### Density and mean nearest-neighbour distance computed for crystals of space group Imm2

The table lists the density and mean nearest-neighbour distance of 10 crystals of space group Imm2, as calculated with RPBE in SIESTA. Mean atomic masses are taken from the chemical formula and are not results of the calculations.

```
crystal	density (g/cm³)	mean nearest-neighbour distance (Å)	mean atomic mass (u)
Si2C	2.821	1.9998	22.7
Si3C	2.597	2.0139	24.1
ZrHfTi3N5	7.383	2.1877	48.3
Zr3HfTiN5	7.999	2.2504	57.0
FeNiRuSi6	5.064	2.3514	42.7
Si3Ge	2.990	2.4013	39.2
TaNbP2	8.591	2.5556	84.0
TaNbAsP	9.185	2.5791	94.9
Nb2AsP	7.013	2.5838	72.9
Ga3Sb2As	4.969	2.6130	87.9
```

A tendency is seen for the mean atomic mass to be higher in crystals whose mean nearest-neighbour distance is larger. An exception is Si3Ge: its mean nearest-neighbour distance is larger than that of ZrHfTi3N5 (2.4013 Å against 2.1877 Å), yet its mean atomic mass is lower (39.2 u against 48.3 u). Compared with measurement, volumes are usually slightly overestimated by RPBE, and densities slightly underestimated. It cannot be concluded from these calculations that all of the crystals can be made. Several exist only on paper.